Films with (001) faces and their calculated ionisation energy and band gap

The following table contains ionisation energy and band gap for 11 films with (001) faces. The values were calculated with GPAW at the HSE06@PBE level. Structural relaxation was carried out in advance with PBEsol.

| crystal | crystal structure | film | ionisation energy (eV) | band gap (eV) |
|---|---|---|---|---|
| ZrO2(001) | P4_2/mnm | 4.9 Å | 5.901 | 4.4 |
| ZrS2(001) | P2_1/c | 15.6 Å | 5.923 | 1.9 |
| SiO2(001) | C2/c | 10.3 Å | 8.032 | 3.9 |
| MgSn2O5(001) | Cmcm | 15.3 Å | 7.880 | 2.7 |
| PbS(001) | rock salt | 8.8 Å | 4.686 | 1.4 |
| LiF(001) | rock salt | 10.0 Å | 9.443 | 8.7 |
| PbTe(001) | rock salt | 19.3 Å | 4.822 | 1.4 |
| ZnO(001) | rock salt | 17.1 Å | 6.545 | 2.6 |
| ZnP2(001) | P4_12_12 | 13.8 Å | 5.495 | 2.2 |
| NaH(001) | rock salt | 16.8 Å | 4.912 | 4.1 |
| HfO2(001) | Pbca | 10.1 Å | 8.385 | 5.0 |

Crystals with a higher ionisation energy tend to have a larger band gap as well. Against this trend, the band gap of ZrS2(001) (1.9 eV) is smaller than that of NaH(001) (4.1 eV), even though the ionisation energy of ZrS2(001) (5.923 eV) is higher than that of NaH(001) (4.912 eV).